For 9 crystals that contain tungsten, we calculated the maximum zone-centre phonon frequency without LO shift and mean nearest-neighbour distance with PBE in SIESTA, and the results are listed in the table.

<table>
<tr><th>crystal</th><th>structure</th><th>max. phonon at Γ, no LO shift (cm⁻¹)</th><th>mean nearest-neighbour distance (Å)</th></tr>
<tr><td>WO3</td><td>P4/ncc</td><td>1041</td><td>1.8379</td></tr>
<tr><td>WO3</td><td>P6/mmm</td><td>956</td><td>1.9157</td></tr>
<tr><td>W2MoO9</td><td>Cmmm</td><td>951</td><td>1.9173</td></tr>
<tr><td>WSnS5</td><td>I4mm</td><td>534</td><td>2.3417</td></tr>
<tr><td>WS3</td><td>P6/mmm</td><td>445</td><td>2.3487</td></tr>
<tr><td>W2MoSi6</td><td>C222</td><td>419</td><td>2.5777</td></tr>
<tr><td>TiW</td><td>Cmmm</td><td>240</td><td>2.7510</td></tr>
<tr><td>ReW</td><td>Cmmm</td><td>199</td><td>2.7217</td></tr>
<tr><td>Pt2W</td><td>Immm</td><td>181</td><td>2.7489</td></tr>
</table>

As a rule, the crystals with a higher maximum zone-centre phonon frequency without LO shift have a smaller mean nearest-neighbour distance, though the rule is not strict. TiW and ReW run against this: TiW has the higher maximum zone-centre phonon frequency without LO shift (240 cm⁻¹ against 199 cm⁻¹), yet its mean nearest-neighbour distance is larger (2.7510 Å against 2.7217 Å).